A comparison of birefringence and volume per atom across crystals that contain copper

Calculations with r2SCAN+D3(BJ)-ATM in the unnamed plane-wave code provide the birefringence and volume per atom of 12 crystals that contain copper, which are set out in the table below. It should be kept in mind that the mean atomic mass is determined by the formula and is not an outcome of the calculations.

| crystal | mean atomic mass (u) | birefringence, extraordinary less ordinary index | volume per atom (Å³) |
|---|---|---|---|
| NbCu3Se4 (P-43m) | 75 | 0.000 | 22.167 |
| Ba2CuO2F (R-3m) | 65 | −0.134 | 21.249 |
| TaCu3S4 (P-43m) | 62 | 0.000 | 20.271 |
| LaCuO2 (P6_3/mmc) | 59 | −0.136 | 17.961 |
| NbCu3S4 (P-43m) | 51 | 0.000 | 20.181 |
| VCu3S4 (P-43m) | 46 | 0.000 | 19.026 |
| YCuO2 (P6_3/mmc) | 46 | −0.158 | 15.198 |
| YCuO2 (R-3m) | 46 | −0.159 | 15.204 |
| GaCuO2 (R-3m) | 41 | −0.313 | 10.821 |
| AlGaCu2O4 (R-3m) | 36 | −0.337 | 10.317 |
| CuScO2 (P6_3/mmc) | 35 | −0.190 | 12.612 |
| AlCuO2 (P6_3/mmc) | 31 | −0.364 | 9.823 |

There is a general tendency for the volume per atom to increase along with the birefringence: a higher birefringence usually goes together with a larger volume per atom. VCu3S4 runs against this tendency: its birefringence of 0.000 is higher than that of Ba2CuO2F (-0.134), yet its volume per atom, 19.026 Å³, is smaller than the 21.249 Å³ found for Ba2CuO2F. Taken as a group, the 8 crystals that contain oxygen show a mean birefringence of -0.224, compared with 0.000 for the others.